### Crystals that contain tin: volume per atom and density

19 crystals that contain tin. Columns: volume per atom and density. Values calculated with MACE-MPA-0, run in MACE. Mean atomic mass is not a calculated result. It follows from the formula. Calculations like these say nothing about whether each crystal can actually be made. Some of them exist only on paper.

```
crystal      structure  volume per atom (Å³)  mean atomic mass (u)  density (g/cm³)
GeSnTe2           C2/m                29.788                111.63             6.22
Sn3PbSe4         Pm-3m                28.305                109.90             6.45
TiSnO4            Pmma                27.378                 38.43             2.33
PbSnS2          Pmc2_1                26.805                 97.51             6.04
GdSn3       Cu3Au type                26.358                128.34             8.09
Y2Pt2GeSn        P-4m2                23.785                126.55             8.84
Si3Sn             Cmcm                23.685                 50.74             3.56
TiSnAs2Se2        Imm2                22.841                 79.06             5.75
Si9Sn               Cm                21.835                 37.15             2.83
Si10SnC             Pm                19.599                 34.30             2.91
Hf2GeSnC2         P3m1                18.578                 95.39             8.53
Si4Ge3SnC2          Cm                17.751                 47.30             4.42
Si7Ge3SnC5          Cm                14.813                 37.08             4.16
BaSrZrSnO6        Pmm2                14.671                 53.09             6.01
Si4SnC3             Cm                14.263                 33.39             3.89
SnPbO3          P4/mbm                13.953                 74.78             8.90
NaLaSn2O6        Fm-3m                13.480                 49.53             6.10
SnSiO4            Pmmm                10.434                 35.13             5.59
SnC7              Pmm2                 7.621                 25.35             5.52
```

GeSnTe2 has the largest volume per atom in the table, 29.788 Å³. SnC7 has the smallest, 7.621 Å³. In most rows a higher mean atomic mass goes with a larger volume per atom.

Hf2GeSnC2 vs TiSnO4: the mean atomic mass of Hf2GeSnC2 is higher (95.39 u vs 38.43 u), its volume per atom smaller (18.578 Å³ vs 27.378 Å³). Contrary to the trend. SnPbO3 against Si9Sn is a further case. The mean atomic mass of SnPbO3 is higher (74.78 u against 37.15 u), while its volume per atom, at 13.953 Å³, is smaller than the 21.835 Å³ found for Si9Sn. 6 crystals contain carbon. Their mean volume per atom is 15.438 Å³, against 21.794 Å³ for the rest.